Here we compare band gaps for 8 crystals of space group Fm-3m that contain platinum. The values come from calculations with PBEsol, run in FLEUR MaX-R8.1. All structures come from an earlier relaxation with r2SCAN. The calculations do not give the mean atomic mass. It follows directly from the formula.

```
crystal   mean atomic mass (u)  band gap (eV)
Na2PtH6                   27.5            3.4
Li2PtH6                   23.9            2.8
Cs2PtCl6                  74.8            1.9
Cs2PtI6                  135.8            0.5
Rb2PtI6                  125.3            0.4
K2PtI6                   115.0            0.3
Na2PtI6                  111.4            0.2
AlPt7                    174.1            0.0
```

Band gap spans from 0.0 eV for AlPt7 to 3.4 eV for Na2PtH6. So Na2PtH6 has the largest band gap and AlPt7 the smallest band gap. There is a tendency here. Crystals with a larger band gap mostly show a lower mean atomic mass. Take Cs2PtI6 and Na2PtI6. Cs2PtI6 has the larger band gap, 0.5 eV against 0.2 eV. But its mean atomic mass is higher, 135.8 u against 111.4 u. Here is a group series: Na2PtI6 0.2 eV, K2PtI6 0.3 eV, Rb2PtI6 0.4 eV, Cs2PtI6 0.5 eV. The band gap increases from each crystal to the next. A mean band gap of 0.3 eV holds for the 4 crystals that contain iodine. The remaining crystals average 2.0 eV.